Computed distance to the site's neighbours and change in volume per atom for point defects in crystals that contain lead

The table below has 6 point defects in crystals that contain lead in it. The columns are distance to the site's neighbours and change in volume per atom. None of it is measured. It all comes from r2SCAN runs in the unnamed code.

| crystal | crystal structure | defect | mean distance to neighbours (Å) | change in volume (%) |
|---|---|---|---|---|
| PbCl2 | Pnma | Tl-doped, cell of 24 atoms | 2.97 | −0.295 |
| ThPbI5Br | Cc | Ta-doped, cell of 32 atoms | 2.76 | −2.716 |
| SnPb4TeSe4 | Cm | Al-doped, cell of 30 atoms | 2.67 | −2.159 |
| PbO2 | Pnma | 6.25% S | 2.62 | 9.822 |
| Si5Ge6Pb | P3m1 | As-doped, cell of 36 atoms | 2.60 | 0.312 |
| Ni3Pb2S2 | R-3m | Zn-doped, cell of 28 atoms | 2.24 | 1.905 |

- For the distance to the site's neighbours, the two ends are Tl-doped PbCl2 at 2.97 Å and Zn-doped Ni3Pb2S2 at 2.24 Å.
- Now compare the distance to the site's neighbours with the change in volume per atom. A larger distance to the site's neighbours mostly comes with a smaller change in volume per atom.
- But look at Tl-doped PbCl2 and Ta-doped ThPbI5Br. Tl-doped PbCl2 has the larger distance to the site's neighbours, 2.97 Å against 2.76 Å. Yet its change in volume per atom is larger: −0.295 % against −2.716 %.
- The distance to the site's neighbours of PbO2 with 6.25% S is 2.62 Å. For As-doped Si5Ge6Pb it's 2.60 Å. Almost the same. But the change in volume per atom is 9.822 % for one and 0.312 % for the other.